For 11 point defects in crystals that contain arsenic, the maximum shift of a host atom, defect formation energy and outward shift of the neighbours were calculated with MACE-MPA-0. The program used was MACE 0.3.16. The table below shows the results.

\begin{tabular}{lrrrrr}
\hline
crystal & crystal structure & defect & max. shift of a host atom (Å) & defect formation energy (eV) & mean outward shift of neighbours (Å) \\
\hline
Al2BiAs & P3m1 & Al vacancy (next to 1 As and 3 Bi), cell of 35 atoms & 0.36 & 0.427 & -0.30 \\
Al4BAs5 & R3m & Al vacancy (site 4 of 4), cell of 29 atoms & 0.28 & 3.098 & -0.26 \\
In4SbAs2P & Pmm2 & P-on-Sb antisite, cell of 32 atoms & 0.21 & -0.224 & -0.20 \\
Al4Ga4As5P3 & Pm & Al vacancy (site 4 of 4), cell of 31 atoms & 0.36 & 3.776 & -0.11 \\
Al2AsP & P3m1 & P-on-Al antisite (next to 3 As and 1 P), +1.2\% biaxial strain in the (0001) plane, cell of 36 atoms & 0.12 & 1.900 & -0.07 \\
B3SbAsP & P3m1 & B vacancy (next to 1 As and 3 P), cell of 23 atoms & 0.21 & 1.533 & -0.02 \\
Nb4AsP3 & Pmm2 & P vacancy (site 3 of 3), cell of 31 atoms & 0.05 & 3.525 & 0.03 \\
TiAs & P6\_3/mmc & As vacancy (site 2 of 2), cell of 31 atoms & 0.13 & 1.477 & 0.12 \\
AsPTe3 & – & Te vacancy (next to 3 P), sheet, cell of 29 atoms & 0.26 & 0.451 & 0.15 \\
MgSiAs2 & I-42d & Mg-on-Si antisite, cell of 32 atoms & 0.23 & 0.490 & 0.15 \\
GaBSbAs & R3m & As vacancy, cell of 27 atoms & 0.55 & 1.658 & 0.44 \\
\hline
\end{tabular}

For these crystals, the maximum shift of a host atom and the outward shift of the neighbours are not related in any obvious way. Of all crystals in the table, the As vacancy in GaBSbAs has the largest outward shift of the neighbours and the Al vacancy in Al2BiAs the smallest.

Each defect is neutral, and its energy is counted relative to the pure elements, which supply or take up the exchanged atoms.